For 10 crystals that contain nitrogen, the maximum zone-centre phonon frequency without LO shift, formation energy and volume per atom were calculated with SevenNet-0 using SevenNet, and the results are collected in the table below.

```json
[
  {"crystal": "KTeCN", "structure": "Pbcm", "max. phonon at Γ, no LO shift (cm⁻¹)": 1937, "formation energy (eV/atom)": -0.232, "volume per atom (Å³)": 25.800},
  {"crystal": "TaNbCN", "structure": "Pmm2", "max. phonon at Γ, no LO shift (cm⁻¹)": 588, "formation energy (eV/atom)": -0.594, "volume per atom (Å³)": 11.439},
  {"crystal": "Ti4WCN4", "structure": "Imm2", "max. phonon at Γ, no LO shift (cm⁻¹)": 540, "formation energy (eV/atom)": -1.300, "volume per atom (Å³)": 9.794},
  {"crystal": "Zr2TaNbN4", "structure": "Pmm2", "max. phonon at Γ, no LO shift (cm⁻¹)": 597, "formation energy (eV/atom)": -1.375, "volume per atom (Å³)": 11.523},
  {"crystal": "Ti3CN2", "structure": "P-3m1", "max. phonon at Γ, no LO shift (cm⁻¹)": 628, "formation energy (eV/atom)": -1.518, "volume per atom (Å³)": 9.799},
  {"crystal": "ZrHf2CN2", "structure": "I4mm", "max. phonon at Γ, no LO shift (cm⁻¹)": 585, "formation energy (eV/atom)": -1.536, "volume per atom (Å³)": 12.184},
  {"crystal": "Ti4TaN5", "structure": "Immm", "max. phonon at Γ, no LO shift (cm⁻¹)": 545, "formation energy (eV/atom)": -1.657, "volume per atom (Å³)": 9.887},
  {"crystal": "TiSiN2O", "structure": "Cm", "max. phonon at Γ, no LO shift (cm⁻¹)": 997, "formation energy (eV/atom)": -1.751, "volume per atom (Å³)": 13.416},
  {"crystal": "YScN2", "structure": "C2/m", "max. phonon at Γ, no LO shift (cm⁻¹)": 612, "formation energy (eV/atom)": -1.807, "volume per atom (Å³)": 13.210},
  {"crystal": "Sc3Ti2N3O4", "structure": "I-4m2", "max. phonon at Γ, no LO shift (cm⁻¹)": 882, "formation energy (eV/atom)": -2.238, "volume per atom (Å³)": 11.460}
]
```

The volume per atom and the maximum zone-centre phonon frequency without LO shift broadly move together. A crystal with a larger volume per atom will usually have a higher maximum zone-centre phonon frequency without LO shift, though not always. ZrHf2CN2 and Ti3CN2 go against this tendency. The volume per atom is larger for ZrHf2CN2 (12.184 Å³) than for Ti3CN2 (9.799 Å³), whereas the maximum zone-centre phonon frequency without LO shift of ZrHf2CN2, 585 cm⁻¹, is lower than that of Ti3CN2, 628 cm⁻¹. Of the crystals in the table, KTeCN has the largest volume per atom (25.800 Å³) and Ti4WCN4 the smallest volume per atom (9.794 Å³).